Below are 15 crystals of space group Cmmm. Their maximum zone-centre phonon frequency without LO shift and transverse speed of sound come from PET-MAD-S 1.6 calculations carried out in UPET. Only the mean atomic mass is taken from the formula. The other values are calculated.

| crystal | max. phonon at Γ, no LO shift (cm⁻¹) | transverse speed of sound (km/s) | mean atomic mass (u) |
|---|---|---|---|
| V5Sn | 316.70 | 3.05 | 62.2 |
| W2MoO9 | 924.28 | 4.43 | 50.6 |
| Ti2Nb2CN3 | 726.05 | 4.53 | 41.9 |
| TaSi | 397.06 | 2.83 | 104.5 |
| TiTaAl6 | 373.10 | 4.35 | 48.8 |
| TaW | 165.16 | 1.98 | 182.4 |
| YSc5N6 | 592.16 | 5.80 | 33.1 |
| W2TeO9 | 960.91 | 4.43 | 53.3 |
| W2MoS9 | 447.87 | 3.14 | 62.7 |
| NbMo3 | 222.79 | 2.94 | 95.2 |
| W2MoSe9 | 267.57 | 2.14 | 97.9 |
| TiAl6W | 403.36 | 4.35 | 49.2 |
| YAg2Te2F | 456.78 | 1.84 | 96.5 |
| Ti2NbMoN4 | 594.81 | 3.92 | 42.6 |
| TiAl6Mo | 398.29 | 4.84 | 38.2 |

The highest transverse speed of sound belongs to YSc5N6, at 5.80 km/s. The lowest belongs to YAg2Te2F, at 1.84 km/s. The mean atomic mass and the transverse speed of sound tend to move in opposite directions: a higher mean atomic mass usually means a lower transverse speed of sound. For W2TeO9 and Ti2NbMoN4, the mean atomic mass is 53.3 u and 42.6 u, and the transverse speed of sound is 4.43 km/s and 3.92 km/s. Here the crystal with the higher mean atomic mass has the higher transverse speed of sound, against the tendency. W2MoO9 and TiTaAl6 also do not follow the rule. Judged by mean atomic mass, W2MoO9 ranks above TiTaAl6 (50.6 u against 48.8 u), whereas its transverse speed of sound is higher than that of TiTaAl6, at 4.43 km/s compared with 4.35 km/s. Replacing one element by the next one down its group lowers the transverse speed of sound each time: W2MoO9 4.43 km/s, W2MoS9 3.14 km/s, W2MoSe9 2.14 km/s. Averaged over the 3 crystals that contain nitrogen, the transverse speed of sound is 4.75 km/s. For the remaining crystals the mean is 3.36 km/s.